# Summary of maximum atomic spin moment and formation energy for crystals of four elements

Listed here are 8 crystals of four elements with their maximum atomic spin moment and formation energy, all calculated at the PBE+U level using VASP.

```
crystal,structure,max. spin moment of an atom (μB),formation energy (eV/atom)
VAg2O3F,C2/c,0.00,-1.60
K2NaCo2F7,Fmmm,2.76,-2.69
Fe8Ni3CuO16,C2,4.28,-1.50
RbKVF5,C2/m,1.89,-3.20
Gd3Ni2CuPb12,P-62m,7.02,-0.04
SrNi2Bi2O8,R-3,1.76,-1.44
MgMn4CoO8,F222,3.86,-2.10
Ba3YFeO6,R-3c,4.23,-2.96
```

In this table there is no clear relation between maximum atomic spin moment and formation energy. Splitting the table, the 3 crystals that contain nickel give a mean formation energy of −0.99 eV/atom, the remainder −2.51 eV/atom.